### Comparing mean nearest-neighbour distance and work function in films that contain aluminium

Using Quantum ESPRESSO with PBEsol, the mean nearest-neighbour distance and work function were calculated for 12 films that contain aluminium. The table below shows what came out.

| crystal | crystal structure | film | mean nearest-neighbour distance (Å) | work function (eV) |
|---|---|---|---|---|
| Al7Ag2(311) | – | 11 Å, Ag at the surface | 2.7121 | 4.3 |
| Al2Ni(100) | C2/m | 18.9 Å | 2.4854 | 4.4 |
| AlPd(110) | CsCl type | 10.8 Å | 2.5770 | 4.8 |
| AlNi3Si2(100) | – | 8 Å, Al at the surface | 2.2797 | 4.2 |
| TiTaAl3Co(010) | Amm2 | 3.7 Å | 2.4611 | 3.7 |
| AlSb(100) | Cmcm | 10.9 Å | 2.7383 | 4.5 |
| Al2Pt(110) | antifluorite | 10.4 Å | 2.5092 | 4.6 |
| MgAlB4(100) | Immm | 6.1 Å | 1.8979 | 4.7 |
| AlNiCu(100) | I4mm | 4.4 Å | 2.4358 | 4.5 |
| Al2CoCu(100) | Pmn2_1 | 8.3 Å | 2.4122 | 4.7 |
| Al2NiAg(11-20) | R-3m | 5.6 Å | 2.4680 | 4.3 |
| Al2Cu(110) | antifluorite | 10.1 Å | 2.4681 | 4.6 |

The work function spans a range from 3.7 eV for TiTaAl3Co(010) up to 4.8 eV for AlPd(110). These are the smallest and largest values in the table. The work function and the mean nearest-neighbour distance show no clear connection in these results.